**Computed density of states near the Fermi level, mean nearest-neighbour distance and density across crystals of space group P2/m**

I run LDA calculations in SIESTA for 10 crystals of space group P2/m, and the table shows the resulting density of states near the Fermi level, mean nearest-neighbour distance and density.

```
crystal	DOS within 0.2 eV of the Fermi level (states/eV per atom)	mean nearest-neighbour distance (Å)	density (g/cm³)
CoPdTe2Se2	0.39	2.45	7.775
TaReSe4	0.32	2.55	9.534
CuWSe4	0.50	2.46	7.804
PtSnTe4	0.40	2.77	8.475
Au3PtSn4	0.34	2.76	12.153
MgAl	0.45	2.88	2.253
TaMoSe4	0.53	2.56	8.218
NiIrRu2	1.19	2.60	14.819
Ag3PtSn4	0.36	2.74	9.611
Al2CuPt	0.31	2.59	9.535
```

Of all the crystals here, MgAl comes out with the largest mean nearest-neighbour distance (2.88 Å), while CoPdTe2Se2 has the smallest (2.45 Å). Here the mean nearest-neighbour distance and the density seem unrelated, at least in any way the table makes clear.